I calculated the effective electron mass and band gap of 10 crystals that contain calcium with revTPSS in VASP, and the table below lists the results. I used structures relaxed with PBEsol as input for these calculations. Some of these crystals exist only on paper, and calculations like these do not show which of them can be made.

\begin{tabular}{lrr}
\hline
crystal & electron mass (mₑ) & band gap (eV) \\
\hline
Ca3PbO4 (C2/m) & 1.46 & 2.539 \\
CaSnPbCl6 (P312) & 0.64 & 3.059 \\
Ca2ZrHfO6 (P4/mmm) & 0.50 & 3.597 \\
CaSeO4 (F-43m) & 0.42 & 3.088 \\
CaMgSO (R3m) & 0.34 & 2.215 \\
Ca8Bi4SO (Cmmm) & 0.23 & 0.847 \\
Sr4Ca4GeSn3 (Pm) & 0.22 & 0.302 \\
Sr4Ca4Ge3Sn (Pm) & 0.21 & 0.387 \\
Sr2Ca2GeSn (Pmn2\_1) & 0.21 & 0.341 \\
Ca4Bi2O (I4/mmm) & 0.20 & 0.817 \\
\hline
\end{tabular}

The band gap ranges from 0.302 eV for Sr4Ca4GeSn3 to 3.597 eV for Ca2ZrHfO6. There is a tendency for the effective electron mass to be larger in crystals whose band gap is larger, but it does not hold for every pair. Ca4Bi2O does not fit this: its band gap is larger than that of Sr4Ca4GeSn3 (0.817 eV against 0.302 eV), yet its effective electron mass is smaller (0.20 mₑ against 0.22 mₑ). Averaged over the 3 crystals that contain germanium, the band gap is 0.343 eV. For the rest it is 2.309 eV.